Let us work through a set of 15 crystals of three elements. Their volume per atom and density were calculated with VASP at the PBE level and are listed below. The mean atomic mass is not a result of the calculations. It follows directly from the chemical formula.

\begin{tabular}{lrrrr}
\hline
crystal & structure & mean atomic mass (u) & volume per atom (Å³) & density (g/cm³) \\
\hline
Bi3Te2S & P31m & 152.4 & 30.2 & 8.378 \\
NdBi2S3 & P4/mmm & 109.7 & 23.4 & 7.774 \\
HfTeSe5 & P4/mmm & 100.1 & 24.2 & 6.882 \\
HoPdAs3 & cubic perovskite & 99.2 & 23.7 & 6.946 \\
CdSnSe2 & P4/mmm & 97.3 & 24.8 & 6.505 \\
GaCo3Pb & Pm-3m & 90.7 & 21.3 & 7.088 \\
Nb4GaSe8 & F-43m & 82.5 & 22.6 & 6.079 \\
Na3RuOs & Pm-3m & 72.1 & 30.1 & 3.979 \\
K3ScBr6 & Fm-3m & 64.2 & 38.4 & 2.774 \\
Be2Cd2O & I4/mmm & 51.8 & 22.1 & 3.897 \\
TaAlO3 & F-43m & 51.2 & 11.4 & 7.436 \\
GaSi3S2 & P-3m1 & 36.3 & 17.6 & 3.420 \\
MgZnO2 & P3m1 & 30.4 & 12.3 & 4.120 \\
NaAl5O2 & P-3m1 & 23.7 & 13.4 & 2.937 \\
Al3B2P & P-6m2 & 22.3 & 14.6 & 2.540 \\
\hline
\end{tabular}

Of all the crystals listed, Bi3Te2S has the highest density, 8.378 g/cm³, while Al3B2P has the lowest, 2.540 g/cm³. In most rows, the mean atomic mass is higher when the density is higher. This is a tendency rather than a strict rule. A departure from this is found for TaAlO3 and CdSnSe2. Although the density of TaAlO3 is higher (7.436 g/cm³ versus 6.505 g/cm³), its mean atomic mass is lower (51.2 u versus 97.3 u). The reason CdSnSe2 is less dense than TaAlO3, despite its heavier atoms, is the volume per atom, 24.8 Å³ for CdSnSe2 against 11.4 Å³ for TaAlO3.